Computed density of states near the Fermi level and defect formation energy of gallium vacancies

This table holds the density of states near the Fermi level and defect formation energy that I calculated for 16 gallium vacancies. The calculations were done with r2SCAN in VASP 6.6.1.

```
crystal,crystal structure,defect,DOS within 0.4 eV of the Fermi level (states/eV per atom),defect formation energy (eV)
Th2Ga,I4/mcm,"Ga vacancy, cell of 23 atoms",0.99,0.679
GaRu,CsCl type,"Ga vacancy, cell of 31 atoms",0.88,2.603
ZrTi2Ga4,I4/mmm,"Ga vacancy, cell of 27 atoms",0.68,2.561
Mn2AlGaSn2,P4mm,"Ga vacancy, cell of 23 atoms",0.47,1.040
YGa2,P6/mmm,"Ga vacancy, cell of 23 atoms",0.45,1.946
YGa3Pt,I-4m2,"Ga vacancy (4-fold site), cell of 24 atoms",0.43,0.587
Sr2AlGa3Au4,P-4m2,"Ga vacancy (5-fold site), cell of 29 atoms",0.43,1.173
BaGa6Ir,P4/mmm,"Ga vacancy (next to 5 Ga), cell of 31 atoms",0.42,1.277
GaInTe2,R-3m,"Ga vacancy, cell of 27 atoms",0.36,-0.081
Ga4In2Sb5As,Pm,"Ga vacancy (site 2 of 4), cell of 23 atoms",0.30,2.562
Ga5Sb3As2,R3m,"Ga vacancy (site 2 of 5), cell of 29 atoms",0.28,3.051
Ga2In2Sb3As,R3m,"Ga vacancy (next to 1 As and 3 Sb), cell of 31 atoms",0.25,2.748
Ga3Pt2,P-3m1,"Ga vacancy (11-fold site), cell of 29 atoms",0.24,0.201
Al3Ga3PN5,P3m1,"Ga vacancy (site 1 of 3), cell of 35 atoms",0.22,4.500
Al2Ga2SbN3,Pm,"Ga vacancy (next to 1 N), cell of 31 atoms",0.17,0.792
Al4Ga2As3N3,P3m1,"Ga vacancy (4-fold site), cell of 35 atoms",0.12,0.624
```

Of all the crystals, the Ga vacancy in Al3Ga3PN5 has the highest defect formation energy, at 4.500 eV, and the Ga vacancy in GaInTe2 has the lowest, at -0.081 eV. Within this set, the defect formation energy does not follow the density of states near the Fermi level in any recognizable manner. All defects are taken as neutral. Their energies refer to atoms exchanged with the pure elements.